For 8 crystals of four elements I computed the formation energy, net spin moment per atom and volume per atom with PBE+U in VASP 6.6.1, and the results are collected in the table below.

```
crystal	formation energy (eV/atom)	net moment per atom (μB)	volume per atom (Å³)
Fe2AgRh3O8 (R3m)	-1.21	0.0	11.77
KVCoF6 (C2/c)	-2.93	0.0	16.18
VCuAgO3 (Pnna)	-1.38	0.2	11.54
NaTa4Fe5O18 (Cm)	-2.46	0.2	11.22
Ba3VMnO7 (I4mm)	-2.76	0.3	14.34
CsHfMnF7 (Cmcm)	-3.65	0.5	16.26
Na4Li3Mn5O12 (C2/m)	-2.03	0.8	10.25
EuAgSbS3 (P2_1/c)	-1.09	1.2	25.43
```

There is no obvious connection between the net spin moment per atom and the volume per atom across these crystals.